We calculate formation energy and minimum direct gap for 10 crystals that contain oxygen with PBE, using SIESTA, and list them below. The calculations do not produce the mean atomic mass. The formula determines it.

| crystal | structure | mean atomic mass (u) | formation energy (eV/atom) | minimum direct gap (eV) |
|---|---|---|---|---|
| Cs3Rb3Br2O2 | Fmmm | 85 | -1.493 | 0.26 |
| BaTi2SnO6 | P4/mmm | 45 | -2.767 | 1.60 |
| ZrHf2TiO8 | P2/m | 52 | -3.397 | 2.28 |
| Hg3PBrO4 | P2_13 | 86 | -1.268 | 2.61 |
| Ca2ZrSnO6 | P4/mmm | 39 | -2.643 | 2.61 |
| Lu2AlGaO6 | Cm | 54 | -2.960 | 3.06 |
| LaAl2BiO6 | P4/mmm | 50 | -2.798 | 3.10 |
| ScPO4 | I4_1/amd | 23 | -2.915 | 4.64 |
| YAlO3 | R-3c | 33 | -3.326 | 5.08 |
| SrLi2MgP2O8 | P-3 | 23 | -2.579 | 5.58 |

Of all entries, Cs3Rb3Br2O2 shows the smallest minimum direct gap, 0.26 eV, and SrLi2MgP2O8 the largest minimum direct gap, 5.58 eV. Crystals with a higher mean atomic mass tend to have a smaller minimum direct gap. Exceptions exist, among them Lu2AlGaO6 and BaTi2SnO6. The mean atomic mass of Lu2AlGaO6 is higher (54 u versus 45 u), while its minimum direct gap is larger (3.06 eV versus 1.60 eV).

Not every crystal here is known to be makeable. Calculations of this kind cannot settle that, and some of the structures exist only on paper.